The values in this table come from PET-MAD-S 1.6 calculations in UPET and cover the Poisson's ratio, Debye temperature, longitudinal speed of sound and maximum zone-centre phonon frequency without LO shift of 17 crystals that contain platinum.

| crystal | Poisson's ratio | elastic Debye temperature (K) | longitudinal speed of sound (km/s) | max. phonon at Γ, no LO shift (cm⁻¹) |
|---|---|---|---|---|
| PtP2 (Pa-3) | 0.218 | 459.9 | 5.8 | 458.81 |
| Ti2PtMoSi4 (Pm) | 0.340 | 382.5 | 5.7 | 440.82 |
| PtRhMo6 (P4/mmm) | 0.382 | 300.9 | 5.1 | 213.96 |
| PtIrSi2 (P2_1/m) | 0.268 | 374.8 | 4.9 | 429.71 |
| Pd3PtSi2Ge2 (Pm) | 0.311 | 336.7 | 4.8 | 337.97 |
| TiPt3Si4 (Pm) | 0.319 | 334.2 | 4.8 | 395.18 |
| PtRhIr2 (P4mm) | 0.264 | 369.4 | 4.8 | 212.10 |
| Cu2PtO4 (I4_1/a) | 0.340 | 353.1 | 4.7 | 646.87 |
| AgPtW3Mo3 (Pmmm) | 0.347 | 304.9 | 4.7 | 220.26 |
| Ta3AgPtW3 (Pmmm) | 0.353 | 272.3 | 4.3 | 203.27 |
| InAuPdPt (Pmm2) | 0.352 | 226.9 | 3.6 | 166.24 |
| Hf4CdPt (C2/m) | 0.337 | 217.8 | 3.6 | 166.50 |
| HfTiPt2S8 (C2/m) | 0.270 | 241.2 | 3.6 | 342.65 |
| Pt5PbSb (P4/mmm) | 0.401 | 175.8 | 3.4 | 162.02 |
| BaPtSn (P2_13) | 0.370 | 154.0 | 3.2 | 203.28 |
| ZnPtSe2 (C2/m) | 0.339 | 185.5 | 3.1 | 284.85 |
| Hg3PtTeSe3 (P4/mmm) | 0.358 | 165.3 | 3.0 | 171.32 |

In general, the Debye temperature falls as the Poisson's ratio rises, although not in every case. Counter to this tendency, the Debye temperature of Ti2PtMoSi4 (382.5 K) is higher than that of HfTiPt2S8 (241.2 K), even though the Poisson's ratio of Ti2PtMoSi4 is higher (0.340 vs 0.270).